**Results for point defects in crystals that contain aluminium: change in volume per atom and substitution energy**

The table below lists the change in volume per atom and substitution energy of 11 point defects in crystals that contain aluminium, all calculated with r2SCAN in the unnamed plane-wave code.

```
crystal      crystal structure                      defect  change in volume (%)  substitution energy (eV)
TiAl2O5                   Cmcm   S-doped, cell of 48 atoms                   4.6                     4.797
AlGa3P4                  P-4m2  Sb-doped, cell of 32 atoms                   2.3                     1.126
Al4NiPt3                    R3  Zn-doped, cell of 32 atoms                   1.2                     0.765
Al3Ga4As7                  R3m  Cd-doped, cell of 42 atoms                   0.9                     1.650
AlGa2P3                   Imm2  Se-doped, cell of 30 atoms                   0.7                     0.885
AlRu                 CsCl type   V-doped, cell of 32 atoms                   0.6                     0.548
Al2Ga4Sb5As               P3m1  Bi-doped, cell of 48 atoms                   0.4                     0.589
Al6CoRh2Ru3               Cmmm  Ni-doped, cell of 48 atoms                   0.2                    -0.496
AlFe3                    Fm-3m  Ge-doped, cell of 32 atoms                  -0.3                     0.444
Ba2AlOsO6                Fm-3m  Sc-doped, cell of 30 atoms                  -1.3                     0.254
AlIn3B2Sb6                C222  Ge-doped, cell of 24 atoms                  -2.1                     0.420
```

- Of all the entries, S-doped TiAl2O5 reaches the highest substitution energy (4.797 eV), while Ni-doped Al6CoRh2Ru3 has the lowest substitution energy (-0.496 eV).
- Crystals with a larger change in volume per atom tend to have a higher substitution energy as well, though not necessarily without exceptions.
- One departure concerns Ni-doped Al6CoRh2Ru3 and Ge-doped AlIn3B2Sb6. With 0.2 %, Ni-doped Al6CoRh2Ru3 has a larger change in volume per atom than Ge-doped AlIn3B2Sb6 with -2.1 %, but its substitution energy is lower: -0.496 eV compared with 0.420 eV.

Defect energies are for neutral defects, with atoms exchanged with the pure elements.